### Change in volume per atom and density of states near the Fermi level for point defects in crystals that contain aluminium

Below are 10 point defects in crystals that contain aluminium with their change in volume per atom and density of states near the Fermi level. Each value was computed in VASP at the PBEsol level.

\begin{tabular}{lrrrr}
\hline
crystal & crystal structure & defect & change in volume (\%) & DOS within 0.4 eV of the Fermi level (states/eV per atom) \\
\hline
Zr3Al4C6 & R-3m & 16.7\% P & 6.539 & 0.214 \\
Ta3AlC2 & P6\_3/mmc & 8.33\% N & -0.186 & 0.216 \\
TiAl2 & I4\_1/amd & Nb-doped, cell of 24 atoms & 0.246 & 0.464 \\
Ti8Al4CN3 & P-3m1 & 8.33\% Ga & -0.157 & 0.436 \\
AlCu & R-3m & Ag-doped, cell of 32 atoms & 1.312 & 0.317 \\
Al8CuPt3 & Cmmm & Pb-doped, cell of 24 atoms & 2.934 & 0.368 \\
Hf3Nb2Al3 & P6\_3/mcm & 25\% Sc & 1.635 & 0.831 \\
BaAl9Fe2 & P6/mmm & 25\% Cu & 0.757 & 0.323 \\
Al2Cu & antifluorite & Zn-doped, cell of 24 atoms & -0.185 & 0.278 \\
TiAl6W & C2/m & Zr-doped, cell of 48 atoms & 0.909 & 0.310 \\
\hline
\end{tabular}

The density of states near the Fermi level gives no useful guide to the change in volume per atom for these crystals. Of all entries, Zr3Al4C6 with 16.7% P shows the largest change in volume per atom, 6.539 %. At the other end is Ta3AlC2 with 8.33% N, with -0.186 %. Zr3Al4C6 with 16.7% P and Ta3AlC2 with 8.33% N have nearly the same density of states near the Fermi level, 0.214 states/eV per atom and 0.216 states/eV per atom. Their change in volume per atom differs clearly: 6.539 % against -0.186 %.